The volume per atom, formation energy and density of 11 crystals of space group P6_3/mmc that contain oxygen were obtained from MACE-MPA-0+D3(BJ) calculations run in MACE, and the results are tabulated here. The mean atomic mass was taken from the formula and was not calculated.

```
crystal	volume per atom (Å³)	mean atomic mass (u)	formation energy (eV/atom)	density (g/cm³)
YAuO2	16.733	79	-2.3624	7.886
InCuO2	14.040	53	-1.2702	6.220
GaInO3	11.801	47	-1.9597	6.544
AlInO3	11.032	38	-2.5039	5.714
LiNbO2	9.850	33	-2.4831	5.557
YAlO3	11.854	33	-3.4613	4.592
NaAgCO3	12.904	32	-1.3836	4.094
ScAlO3	10.396	24	-3.4992	3.831
SiO2	17.173	20	-2.9615	1.937
KLiO2	13.227	20	-1.1380	2.449
Na2CO3	12.487	18	-1.9269	2.349
```

- Crystals with a higher mean atomic mass mostly had a higher density as well.
- One counterexample was InCuO2, whose mean atomic mass of 53 u was higher than that of GaInO3, at 47 u. Its density, 6.220 g/cm³, was nevertheless lower than the 6.544 g/cm³ found for GaInO3.
- The lower density of InCuO2 came from the room its atoms took up, 14.040 Å³ per atom against 11.801 Å³ for GaInO3. This outweighed their higher mass.
- The density ranged from 1.937 g/cm³ for SiO2 to 7.886 g/cm³ for YAuO2.